# Density of states near the Fermi level and net spin moment per atom for sheets that contain vanadium

We calculated density of states near the Fermi level and net spin moment per atom for 9 sheets that contain vanadium. The method was r2SCAN. The program was VASP. The results are listed below. The crystal structures were relaxed with PBE+D3(BJ) before these calculations.

```
crystal            form  DOS within 0.2 eV of the Fermi level (states/eV per atom)  net moment per atom (μB)
HfVTe4     single layer                                                       0.39                      0.27
VS2            4 layers                                                       0.13                      0.32
ZrHfVTe6       2 layers                                                       0.36                      0.20
VSe2           4 layers                                                       0.43                      0.34
VMo2Se2S4      2 layers                                                       0.22                      0.08
VSnSeS3        2 layers                                                       0.43                      0.16
TaVSnS6        2 layers                                                       0.53                      0.20
VMoTeS3        2 layers                                                       0.36                      0.14
ZrVTe2Se2  single layer                                                       0.35                      0.26
```

Sorting by density of states near the Fermi level gives no clear order in net spin moment per atom. The net spin moment per atom ranges from 0.08 μB for VMo2Se2S4 to 0.34 μB for VSe2. For the 5 crystals that contain sulfur, the net spin moment per atom averages 0.18 μB. For all others it averages 0.27 μB.